### Computed volume per atom and density for crystals that contain nickel

We calculated the volume per atom and density of 9 crystals that contain nickel. The calculations used revPBE and were run in the unnamed code. Unlike the other columns, the mean atomic mass was not calculated. It is taken from the formula.

| crystal | structure | volume per atom (Å³) | density (g/cm³) | mean atomic mass (u) |
|---|---|---|---|---|
| NiPdIrWMo | P3m1 | 14.81 | 14.29 | 127.4 |
| TiNi | CsCl type | 13.89 | 6.37 | 53.3 |
| NiPt | P4/mmm | 13.63 | 15.46 | 126.9 |
| NiSi2 | fluorite | 13.62 | 4.67 | 38.3 |
| ZnNi | P4/mmm | 12.36 | 8.33 | 62.0 |
| AlNi | CsCl type | 12.32 | 5.77 | 42.8 |
| NiSi | P2_13 | 11.70 | 6.16 | 43.4 |
| NiO | rock salt | 9.67 | 6.41 | 37.3 |
| BeNi | CsCl type | 9.08 | 6.19 | 33.9 |

Crystals with a higher mean atomic mass mostly have a larger volume per atom as well. An exception to the trend: NiSi has a higher mean atomic mass than NiSi2 (43.4 u against 38.3 u), but a smaller volume per atom (11.70 Å³ against 13.62 Å³). The largest volume per atom belongs to NiPdIrWMo, at 14.81 Å³. The smallest belongs to BeNi, at 9.08 Å³.

With revPBE, volumes tend to be slightly too large. This makes the densities slightly too low.